Below you find the change in volume per atom and distance to the site's neighbours for 15 point defects in crystals that contain selenium. The numbers are calculated values. We used r2SCAN+rVV10 in the unnamed plane-wave code.

```
crystal       crystal structure                      defect  change in volume (%)  mean distance to neighbours (Å)
Cd2TeSe                   P-4m2  In-doped, cell of 32 atoms                   1.0                             2.80
GeSe                       Pnma                      25% Nb                  -4.4                             2.55
In2Ni3Se2                  R-3m  Pt-doped, cell of 28 atoms                   1.5                             2.42
BaScCuSe3                  Cmcm                      25% Pb                   5.2                             2.80
Ag2HgSiSe2S2                 C2  Br-doped, cell of 32 atoms                   3.3                             2.31
Se                       P3_121                     3.7% Ge                  -2.9                             2.48
W4Te7Se                      Cm  Sb-doped, cell of 24 atoms                  -0.4                             2.76
Pb7Se2S5                    P-1  Bi-doped, cell of 28 atoms                  -0.2                             2.90
W2Se3S                       Cm                    8.33% Nb                  -0.3                             2.55
ThSeO                    P4/nmm  As-doped, cell of 24 atoms                   0.3                             3.25
GeSb2Te2Se2                 R3m   S-doped, cell of 28 atoms                  -0.6                             2.97
NbW3Se8                   P-6m2   S-doped, cell of 36 atoms                  -0.5                             2.42
WMoSe2S2                     Pm  Cl-doped, cell of 24 atoms                  -0.1                             2.51
InSe                        R3m  Ni-doped, cell of 28 atoms                  -1.9                             2.38
WMoSe4                    P-6m2   N-doped, cell of 24 atoms                  -1.4                             1.99
```

The change in volume per atom spans a range from -4.4 % for GeSe with 25% Nb to 5.2 % for BaScCuSe3 with 25% Pb. Sort the crystals by the change in volume per atom, and the distance to the site's neighbours shows no clear pattern.